# Calculated formation energy, volume per atom and minimum direct gap for crystals that contain oxygen

The table lists the formation energy, volume per atom and minimum direct gap of 12 crystals that contain oxygen, calculated with rVV10 in the unnamed code. Of the quantities shown, the mean atomic mass is the one set by the formula alone.

```
crystal,structure,formation energy (eV/atom),mean atomic mass (u),volume per atom (Å³),minimum direct gap (eV)
H13C16NO2,P-1,-0.2521,7.9,8.637,0.805
Sr2HfTiO6,Amm2,-3.4407,49.8,13.523,3.044
ZnWO4,P2/c,-2.1238,52.2,11.402,2.816
WO2,R3m,-2.0214,71.9,11.698,1.448
CdSnO2,Cm,-1.2015,65.8,16.617,1.563
SnO,P4/nmm,-1.4408,67.4,18.714,2.034
PtSO,P3m1,-0.5007,81.0,14.814,1.145
NiO2,CdI2 type,-0.8669,30.2,9.990,0.930
Cd3PbO4,I4mm,-0.9461,76.1,17.343,0.215
Ge7SnO8,Cm,-1.2994,47.2,17.103,1.511
ZnSnO2,P2_1/m,-1.3265,54.0,16.061,1.323
ZnWO4,I4_1/a,-2.0090,52.2,11.675,2.139
```

Where the minimum direct gap is larger, the formation energy is usually lower. The tendency fails for CdSnO2 and WO2. Although CdSnO2 has the larger minimum direct gap, 1.563 eV against 1.448 eV, its formation energy of -1.2015 eV/atom is higher than the -2.0214 eV/atom of WO2. For the rest of the table the mean minimum direct gap is 1.397 eV, compared with 2.134 eV for the 3 crystals that contain tungsten. The minimum direct gap ranges from 0.215 eV for Cd3PbO4 to 3.044 eV for Sr2HfTiO6.